Films with (001) faces that contain nitrogen, calculated surface energy and work function

Below are surface energy and work function of 13 films with (001) faces that contain nitrogen. We calculated them with CP2K at the PBE level.

| crystal | crystal structure | film | surface energy (J/m²) | work function (eV) |
|---|---|---|---|---|
| Sc2AlN3(001) | Immm | 4.6 Å | 2.94 | 3.162 |
| Ti2N(001) | rutile | 7.5 Å | 2.70 | 2.891 |
| Ti3CN2(001) | Immm | 9.1 Å | 2.63 | 3.022 |
| HfTi4N5(001) | Immm | 22.9 Å | 2.61 | 2.977 |
| ZrTi4N5(001) | Immm | 22.9 Å | 2.58 | 2.972 |
| Ti2NbN3(001) | Immm | 18.3 Å | 2.46 | 3.353 |
| Hf5CN4(001) | I4/m | 6.8 Å | 1.60 | 2.548 |
| ZrN(001) | rock salt | 9.2 Å | 1.46 | 2.150 |
| Ta4N5(001) | I4/m | 4.3 Å | 1.41 | 3.184 |
| TiN(001) | rock salt | 12.7 Å | 1.24 | 3.003 |
| Zr3CN2(001) | I4/mmm | 6.9 Å | 1.22 | 2.429 |
| ScN(001) | rock salt | 20.3 Å | 1.20 | 3.634 |
| LuN(001) | rock salt | 11.9 Å | 1.12 | 3.108 |

In these crystals, work function and surface energy do not appear to be related in any clear way. Averaged over the 3 crystals that contain zirconium, the work function is 2.517 eV. For the rest it is 3.088 eV.